Films with (010) faces: surface energy and mean nearest-neighbour distance

Calculations with PET-MAD-S 1.6 in UPET 0.3.1 give the surface energy and mean nearest-neighbour distance of the 7 films with (010) faces shown in the table.

| crystal | crystal structure | film | surface energy (J/m²) | mean nearest-neighbour distance (Å) |
|---|---|---|---|---|
| LiAg3Br4(010) | C2/m | 6.1 Å | 0.357 | 2.67 |
| Ba2Ge(010) | Pnma | 10.9 Å | 0.478 | 3.26 |
| FeTe2(010) | Pnnm | 9.2 Å | 0.832 | 2.49 |
| MgZn2CdO4(010) | Amm2 | 8.0 Å | 2.297 | 1.83 |
| Pd2SiGe(010) | Pmc2_1 | 6.2 Å | 1.568 | 2.44 |
| NaCo2AgO4(010) | C2/m | 4.3 Å | 1.779 | 1.95 |
| GaIn4Sb5(010) | Cm | 4.6 Å | 0.408 | 2.73 |

The mean nearest-neighbour distance and the surface energy tend to run in opposite directions: where the mean nearest-neighbour distance is larger, the surface energy is usually lower. Compare Ba2Ge(010) and LiAg3Br4(010): the mean nearest-neighbour distance is 3.26 Å for Ba2Ge(010) and 2.67 Å for LiAg3Br4(010), so Ba2Ge(010) has the larger mean nearest-neighbour distance. Its surface energy, however, is higher: 0.478 J/m² against 0.357 J/m². The highest surface energy in the table belongs to MgZn2CdO4(010), with 2.297 J/m². The lowest belongs to LiAg3Br4(010), with 0.357 J/m².